Below are 7 point defects in crystals that contain nickel with their density of states near the Fermi level, distance to the site's neighbours and maximum atomic spin moment, as calculated using the unnamed plane-wave code with PBEsol.

| crystal | crystal structure | defect | DOS within 0.4 eV of the Fermi level (states/eV per atom) | mean distance to neighbours (Å) | max. spin moment of an atom (μB) |
|---|---|---|---|---|---|
| Ni5Pd2Pt | P4/mmm | 25% Fe | 1.3 | 2.53 | 2.874 |
| FeCoNi | I4mm | Mn-doped, cell of 27 atoms | 1.1 | 2.50 | 2.808 |
| Fe3Ni5PdPt3 | Pmmm | 10% Cu | 1.0 | 2.56 | 3.079 |
| MnNi | P4/mmm | Cu-doped, cell of 36 atoms | 0.9 | 2.51 | 2.691 |
| FeNi3 | Cu3Au type | Mn-doped, cell of 32 atoms | 0.9 | 2.49 | 2.873 |
| FeNiP | P-62m | 11.1% As | 0.6 | 2.31 | 1.323 |
| SrNi4O8 | R-3m | N-doped, cell of 26 atoms | 0.5 | 1.86 | 0.880 |

Distance to the site's neighbours and maximum atomic spin moment tend to rise together here, with some exceptions. One exception: Cu-doped MnNi has the larger distance to the site's neighbours (2.51 Å against 2.49 Å for Mn-doped FeNi3), yet its maximum atomic spin moment (2.691 μB) is smaller than that of Mn-doped FeNi3 (2.873 μB).